Degree of spin polarisation near the Fermi level, density of states near the Fermi level and formation energy across crystals of space group F-43m

The table below lists the degree of spin polarisation near the Fermi level, density of states near the Fermi level and formation energy of 9 crystals of space group F-43m, all calculated with PBE in GPAW.

```
crystal   degree of spin polarisation (%)  DOS within 0.2 eV of the Fermi level (states/eV per atom)  formation energy (eV/atom)
LuYCo4                               67.4                                                      1.116                       −0.23
GaNiPtRe                             21.3                                                      1.095                        0.18
MnGaPtRu                             90.8                                                      0.600                       −0.35
VFeCoSi                              83.4                                                      0.502                       −0.46
MnNiRhPb                             32.4                                                      0.812                        0.06
MnNiRhSi                             33.3                                                      0.781                       −0.39
GaFeNiPt                             50.5                                                      0.932                       −0.26
MnGaPtOs                             81.8                                                      0.642                       −0.14
ZrNbFe4                              31.5                                                      1.133                       −0.21
```

The degree of spin polarisation near the Fermi level and the density of states near the Fermi level tend to move in opposite directions here. Where the degree of spin polarisation near the Fermi level is higher, the density of states near the Fermi level is usually lower. One exception is LuYCo4 compared with MnNiRhPb: the degree of spin polarisation near the Fermi level of LuYCo4 is higher (67.4 % against 32.4 %), but its density of states near the Fermi level is higher, at 1.116 states/eV per atom against 0.812 states/eV per atom. MnGaPtRu has the highest degree of spin polarisation near the Fermi level in the table (90.8 %), and GaNiPtRe has the lowest degree of spin polarisation near the Fermi level (21.3 %). The 4 crystals that contain nickel have a mean degree of spin polarisation near the Fermi level of 34.4 %. The rest come to 71.0 %.